This table collects calculated bulk modulus and c-axis thermal expansion coefficient at 300 K for 15 crystals of two elements, obtained with PET-OMAD-S in UPET. The mean atomic mass is not a calculated result but follows from the formula.

<table>
<tr><th>crystal</th><th>mean atomic mass (u)</th><th>bulk modulus (GPa)</th><th>c-axis thermal expansion coefficient at 300 K (×10⁻⁶/K)</th></tr>
<tr><td>SiC (wurtzite)</td><td>20</td><td>212.62</td><td>4</td></tr>
<tr><td>AlN (R3m)</td><td>20</td><td>194.65</td><td>4</td></tr>
<tr><td>CrSi2 (P6_422)</td><td>36</td><td>201.44</td><td>5</td></tr>
<tr><td>LaC2 (I4/mmm)</td><td>54</td><td>101.63</td><td>1</td></tr>
<tr><td>BaO2 (I4/mmm)</td><td>56</td><td>76.40</td><td>9</td></tr>
<tr><td>CaSe (P6_3/mmc)</td><td>60</td><td>38.60</td><td>14</td></tr>
<tr><td>NbAl (I4_1/amd)</td><td>60</td><td>134.40</td><td>5</td></tr>
<tr><td>PdO (P4_2/mmc)</td><td>61</td><td>166.61</td><td>6</td></tr>
<tr><td>BeTe (wurtzite)</td><td>68</td><td>59.07</td><td>5</td></tr>
<tr><td>NbGa3 (I4/mmm)</td><td>76</td><td>122.63</td><td>18</td></tr>
<tr><td>Ag2O (CdI2 type)</td><td>77</td><td>123.05</td><td>53</td></tr>
<tr><td>NbMo2 (I4/mmm)</td><td>95</td><td>223.73</td><td>6</td></tr>
<tr><td>LiIr (WC type)</td><td>100</td><td>148.74</td><td>26</td></tr>
<tr><td>CuPt (WC type)</td><td>129</td><td>202.83</td><td>13</td></tr>
<tr><td>InAu2 (I4/mmm)</td><td>170</td><td>104.55</td><td>26</td></tr>
</table>

Where the mean atomic mass is higher, the c-axis thermal expansion coefficient at 300 K is usually larger too. Against this tendency, BeTe combines a higher mean atomic mass than BaO2 (68 u against 56 u) with a c-axis thermal expansion coefficient at 300 K that is smaller (5 ×10⁻⁶/K against 9 ×10⁻⁶/K).

A mean c-axis thermal expansion coefficient at 300 K of 23 ×10⁻⁶/K holds for the 3 crystals that contain oxygen, and a mean of 11 ×10⁻⁶/K for all others. The c-axis thermal expansion coefficient at 300 K ranges from 1 ×10⁻⁶/K for LaC2 to 53 ×10⁻⁶/K for Ag2O. With 76 u and 77 u, the mean atomic mass of NbGa3 and Ag2O is almost equal. Their c-axis thermal expansion coefficient at 300 K differs clearly, 18 ×10⁻⁶/K for NbGa3 and 53 ×10⁻⁶/K for Ag2O.